Here we compare 6 crystals of space group Pm-3m in terms of their transverse speed of sound and maximum atomic spin moment. The values were computed with PBEsol, using VASP. The mean atomic mass is not a result of the calculations. It follows directly from the chemical formula.

```
crystal  transverse speed of sound (km/s)  mean atomic mass (u)  max. spin moment of an atom (μB)
CeIr3B                               1.94                   146                               0.2
Sr3NiO4                              3.22                    48                               1.5
Fe3RhN                               3.39                    57                               2.4
MgFe3O4                              3.47                    32                               3.6
Sc3MnS4                              3.74                    40                               3.9
GaFe3N                               4.27                    50                               1.6
```

The transverse speed of sound spans a range from 1.94 km/s for CeIr3B to 4.27 km/s for GaFe3N. The transverse speed of sound and the maximum atomic spin moment broadly go together: where the transverse speed of sound is higher, the maximum atomic spin moment is usually larger as well. One exception is GaFe3N: its transverse speed of sound of 4.27 km/s is higher than that of MgFe3O4 (3.47 km/s), but its maximum atomic spin moment, 1.6 μB, is smaller than the 3.6 μB of MgFe3O4. The 3 crystals that contain iron have a mean transverse speed of sound of 3.71 km/s, the others one of 2.97 km/s.